I used GPAW 26.7.0 with PBEsol to calculate the mean nearest-neighbour distance and density of the 8 crystals that contain zirconium in this table. The mean atomic mass column comes straight from the formula, not from the calculations.

```
crystal              mean atomic mass (u)  mean nearest-neighbour distance (Å)  density (g/cm³)
ZrHf3Pb8 (Cm)                      190.36                                 3.07             13.0
Zr5CdPb3 (P6_3/mcm)                132.24                                 2.93             10.0
ZrTe (NiAs type)                   109.41                                 2.89              7.9
Zr4AlCd (P-6m2)                     84.05                                 2.81              6.8
ZrNb2IrSi4 (Pm)                     72.70                                 2.52              7.9
ZrHfNb2Si8 (Imm2)                   56.68                                 2.54              6.1
Zr2TiTaSi8 (P2)                     53.00                                 2.57              5.8
ZrHfSi2O8 (Imm2)                    37.82                                 1.81              6.1
```

On the whole, the mean nearest-neighbour distance is larger where the mean atomic mass is higher. ZrNb2IrSi4 and Zr2TiTaSi8 go against this. ZrNb2IrSi4 has the higher mean atomic mass of the two, 72.70 u compared with 53.00 u, but its mean nearest-neighbour distance, 2.52 Å, is smaller than the 2.57 Å of Zr2TiTaSi8. The mean nearest-neighbour distance ranges from 1.81 Å for ZrHfSi2O8 to 3.07 Å for ZrHf3Pb8.